We start from a table of 14 crystals of space group R-3 that contain oxygen. For each one it gives the volume per atom and band gap, as calculated with PBEsol in VASP 6.6.1.

```
crystal       volume per atom (Å³)  band gap (eV)
AlGaIn2O6                   10.532          1.935
MgSnB2O6                     9.620          3.838
HfCdB2O6                    10.786          3.874
VAlO3                        9.224          0.000
La2MgHfO6                   12.821          4.406
Ta3RuO8                     10.369          0.000
CaLu2CrO6                   12.369          0.000
ZrCuO3                      11.342          0.000
La2AlGaO6                   11.242          4.298
LaCd2SbO6                   14.041          1.859
Ba2Zr2Ge3O12                12.109          3.313
HfWH2O6                      8.978          2.105
Li8PtO6                      8.396          2.184
Ba2Zr7O16                   13.040          3.770
```

If we sort the crystals by band gap, the volume per atom goes up and down without a clear pattern. A mean band gap of 3.521 eV is found for the 3 crystals that contain lanthanum, and one of 1.911 eV for the rest. Compare MgSnB2O6 with Ba2Zr7O16. Their band gaps are almost equal, 3.838 eV and 3.770 eV, while their volumes per atom differ clearly: 9.620 Å³ against 13.040 Å³. With PBEsol, calculated band gaps usually fall below the measured values.